The data set covers 12 crystals of two elements. For each of them the table gives the mean nearest-neighbour distance, elastic constant C44 and shear modulus, calculated with SevenNet-0+D3(BJ) in SevenNet.

| crystal | structure | mean nearest-neighbour distance (Å) | C44 (GPa) | shear modulus (GPa) |
|---|---|---|---|---|
| InSe | R3m | 2.663 | 2.86 | 7 |
| CdI2 | R-3m | 3.003 | 4.75 | 7 |
| CdCl2 | CdI2 type | 2.659 | 3.90 | 8 |
| ZnCl2 | P4_2/nmc | 2.292 | 8.51 | 9 |
| Bi2Te3 | R3m | 3.099 | 8.81 | 10 |
| KCl | rock salt | 3.134 | 7.53 | 12 |
| CdS | wurtzite | 2.542 | 11.50 | 13 |
| ZrSe2 | CdI2 type | 2.693 | 10.35 | 18 |
| HfSe2 | CdI2 type | 2.670 | 11.44 | 20 |
| ZnSe | P6_3mc | 2.453 | 19.44 | 22 |
| ZnO | wurtzite | 1.989 | 33.52 | 37 |
| InN | wurtzite | 2.167 | 41.96 | 47 |

Crystals with a higher elastic constant C44 mostly have a higher shear modulus as well. Against this tendency, the shear modulus of CdI2 (7 GPa) is lower than that of CdCl2 (8 GPa), although CdI2 has a higher elastic constant C44 (4.75 GPa against 3.90 GPa).